Mean nearest-neighbour distance, formation energy and density for a set of crystals that contain tungsten

The table lists the mean nearest-neighbour distance, formation energy and density of 12 crystals that contain tungsten, calculated with PBEsol in VASP. The mean atomic mass follows directly from the formula and is not a calculated value.

| crystal | structure | mean nearest-neighbour distance (Å) | formation energy (eV/atom) | density (g/cm³) | mean atomic mass (u) |
|---|---|---|---|---|---|
| TaW2Mo | C2/m | 2.738 | -0.09 | 16.7 | 161.15 |
| W3Mo2 | Fmmm | 2.718 | 0.00 | 15.8 | 148.68 |
| TaWMo4 | Cmme | 2.706 | -0.05 | 13.2 | 124.77 |
| Hf3W2Si3 | P6_3/mcm | 2.639 | -0.67 | 12.6 | 123.43 |
| Ta2W2Si7Ge | Imm2 | 2.632 | -0.43 | 9.8 | 83.23 |
| NbW3Si8 | C2/m | 2.618 | -0.48 | 8.8 | 72.43 |
| TaPt2W5 | P-4m2 | 2.576 | -0.07 | 19.6 | 186.29 |
| TaNbW2Si5 | Cm | 2.562 | -0.35 | 9.8 | 86.88 |
| TiWSi | P-62m | 2.543 | -0.52 | 9.7 | 86.60 |
| SrWSe4 | I4_1/a | 2.463 | -0.69 | 5.6 | 97.89 |
| Hf5WN6 | P4/mmm | 2.208 | -1.65 | 14.5 | 96.69 |
| TaNb2WO8 | Pmmm | 2.002 | -2.47 | 8.2 | 56.55 |

At 0.00 eV/atom, the formation energy of W3Mo2 is the highest. At -2.47 eV/atom, that of TaNb2WO8 is the lowest. Where the mean nearest-neighbour distance is larger, the formation energy tends to be higher as well.

Compare Hf3W2Si3 and TaNbW2Si5: Hf3W2Si3 has the larger mean nearest-neighbour distance (2.639 Å, 2.562 Å), but the lower formation energy (-0.67 eV/atom, -0.35 eV/atom). Likewise, TaW2Mo has a larger mean nearest-neighbour distance than TaWMo4, 2.738 Å compared with 2.706 Å, and still its formation energy is lower, -0.09 eV/atom compared with -0.05 eV/atom. Split the table: 3 crystals contain molybdenum, with a mean formation energy of -0.05 eV/atom. The others average -0.81 eV/atom.